### The ionisation energy and minimum direct gap of films that contain fluorine

Here we report calculated ionisation energy and minimum direct gap for 12 films that contain fluorine. All values come from LDA calculations run in VASP.

| crystal | crystal structure | film | ionisation energy (eV) | minimum direct gap (eV) |
|---|---|---|---|---|
| RbGaF4(100) | I-4m2 | 11.1 Å | 8.761 | 5.0 |
| Na2YScF8(11-20) | – | 8 Å, Sc at the surface | 8.495 | 6.4 |
| ZnHgF4(100) | Cmmm | 14.0 Å | 8.136 | 1.3 |
| Cs2NaScF6(110) | Fm-3m | 12.1 Å | 8.032 | 6.1 |
| LiF(001) | rock salt | 13.7 Å | 8.007 | 7.2 |
| NaYF4(11-20) | – | 8 Å, Y at the surface | 7.716 | 6.1 |
| CdF2(110) | fluorite | 11.2 Å | 7.636 | 3.1 |
| Zn3Hg3Cl2F10(100) | – | 10 Å, Cl at the surface | 7.014 | 0.5 |
| Sr2CaF6(11-20) | P-3m1 | 7.9 Å | 6.931 | 5.8 |
| SrF2(110) | fluorite | 12.0 Å | 6.816 | 5.8 |
| PbClF(100) | P4/nmm | 8.0 Å | 6.816 | 3.7 |
| RbF(001) | rock salt | 16.4 Å | 6.069 | 5.3 |

- The ionisation energy is highest for RbGaF4(100) (8.761 eV) and lowest for RbF(001) (6.069 eV).
- We find no clear relation between the ionisation energy and the minimum direct gap in this table.
- Splitting the table, we find a mean ionisation energy of 8.081 eV for the 3 crystals that contain sodium and of 7.354 eV for all others.